The minimum direct gap and effective electron mass of crystals that contain lead

For 12 crystals that contain lead, the minimum direct gap and effective electron mass come from calculations with GLLB-SC in GPAW 26.7.0. The table collects them. These calculations start from structures relaxed with a different method, PBE+D3(BJ). These calculations do not show whether all of these crystals can be made. Some exist only on paper.

\begin{tabular}{lrrr}
\hline
crystal & structure & minimum direct gap (eV) & electron mass (mₑ) \\
\hline
Ba2SnPbF8 & P4mm & 5.640 & 0.7 \\
Sr2SnPbF8 & P4mm & 5.628 & 0.7 \\
MgPbBr2Cl2 & Cm & 5.622 & 1.2 \\
Ca2SnPbF8 & P4mm & 5.542 & 0.7 \\
ZrPbBr2O2 & P4mm & 4.454 & 1.5 \\
CdPb2I6 & P3m1 & 3.260 & 0.7 \\
ZnPbI4 & P3m1 & 2.880 & 0.5 \\
HgPb2I6 & P3m1 & 2.289 & 0.8 \\
MgPbSeS & P3m1 & 0.907 & 0.3 \\
PbBi4Te7 & P-3m1 & 0.704 & 0.1 \\
ZnPbSeS & P3m1 & 0.635 & 0.1 \\
CdPbSeS & P3m1 & 0.538 & 0.2 \\
\hline
\end{tabular}

As a tendency, the effective electron mass is larger in crystals whose minimum direct gap is larger. Ba2SnPbF8 and ZrPbBr2O2 break the tendency. With 5.640 eV, Ba2SnPbF8 has a larger minimum direct gap than ZrPbBr2O2, which has 4.454 eV. Yet the effective electron mass of Ba2SnPbF8, 0.7 mₑ, is smaller than that of ZrPbBr2O2, 1.5 mₑ.